Calculated density of states near the Fermi level and degree of spin polarisation near the Fermi level of crystals of space group Cmmm

This table gives calculated values of density of states near the Fermi level and degree of spin polarisation near the Fermi level for 12 crystals of space group Cmmm. The calculations were done with r2SCAN+rVV10 in VASP. A separate method, PBEsol, was used to relax the crystal structures before these calculations were run.

\begin{tabular}{lrr}
\hline
crystal & DOS within 0.2 eV of the Fermi level (states/eV per atom) & degree of spin polarisation (\%) \\
\hline
CrPt5 & 1.219 & 38 \\
Co2NiPt & 0.750 & 62 \\
GdCoNi4 & 0.700 & 53 \\
Fe2CoRh & 0.646 & 63 \\
CoCu & 0.631 & 57 \\
CoW5 & 0.597 & 9 \\
Fe2NiPt & 0.580 & 52 \\
NbVSe4 & 0.519 & 55 \\
TiTaO4 & 0.443 & 73 \\
Mn3Zn2Au & 0.434 & 25 \\
HfTi2CrN4 & 0.425 & 4 \\
Mn2AlB2 & 0.315 & 54 \\
\hline
\end{tabular}

In this table, the degree of spin polarisation near the Fermi level and the density of states near the Fermi level show no clear relation to each other.